# Computed values of density, shear modulus and longitudinal speed of sound for crystals that contain aluminium

For 12 crystals that contain aluminium, the density, shear modulus and longitudinal speed of sound were calculated with WC in SIESTA, and the results are collected in the following table. No calculation enters the mean atomic mass, which is fixed by the formula of each crystal.

```
crystal	density (g/cm³)	shear modulus (GPa)	longitudinal speed of sound (km/s)	mean atomic mass (u)
AlFeBi2O6 (R3)	8.448	68	5.188	60
Al2CuAuSe4 (I-4)	5.656	16	4.016	79
AlAgTe2 (I-42d)	5.388	16	3.699	98
AlIn2SbAs2 (Imm2)	5.069	28	4.255	88
AlGa2 (fluorite)	4.697	3	3.680	55
AlSb (Pa-3)	4.593	31	4.564	74
Al3Sn (Cmmm)	4.271	9	4.049	50
AlInS3 (R3c)	4.029	39	5.889	48
Al3InP4 (P-43m)	3.030	41	6.664	40
Al2AsP (R3m)	3.014	42	6.645	40
Al2S3 (R-3c)	2.865	57	7.863	30
CaAl2C2 (P2/m)	2.690	56	8.066	24
```

The highest shear modulus in the table is found for AlFeBi2O6 (68 GPa), and the lowest shear modulus for AlGa2 (3 GPa). Crystals with a higher longitudinal speed of sound tend to have a higher shear modulus as well. The tendency does not hold for Al3InP4 and AlFeBi2O6. Here Al3InP4 has the higher longitudinal speed of sound (6.664 km/s, against 5.188 km/s for AlFeBi2O6), but its shear modulus, 41 GPa, is lower than the 68 GPa found for AlFeBi2O6.